All entries in the table come from PBEsol calculations in the unnamed code and give the mean nearest-neighbour distance and density of states near the Fermi level of 15 single layers that contain selenium.

| crystal | mean nearest-neighbour distance (Å) | DOS within 0.2 eV of the Fermi level (states/eV per atom) |
|---|---|---|
| TiSe2 | 2.53 | 0.308 |
| HfSnTe2SeS | 2.68 | 0.180 |
| ReW2MoSeS7 | 2.40 | 0.460 |
| CaGeSe3 | 2.70 | 0.749 |
| NbW2Se3S3 | 2.44 | 0.404 |
| TaW2Se3S3 | 2.44 | 0.386 |
| In2TeSeS | 2.70 | 0.236 |
| Mn2SbPSe6 | 2.41 | 0.412 |
| MgGeSe3 | 2.59 | 0.416 |
| VW2Se3S3 | 2.40 | 0.405 |
| ZrVTeSe3 | 2.57 | 0.560 |
| Ti2ReMoSeS7 | 2.39 | 0.259 |
| ReSeS | 2.42 | 0.267 |
| ZrSnSe4 | 2.68 | 0.202 |
| MoSnSe3S | 2.51 | 0.452 |

Of all entries, CaGeSe3 has the highest density of states near the Fermi level, at 0.749 states/eV per atom, and HfSnTe2SeS the lowest density of states near the Fermi level, at 0.180 states/eV per atom. Compared across the table, density of states near the Fermi level and mean nearest-neighbour distance follow no evident pattern.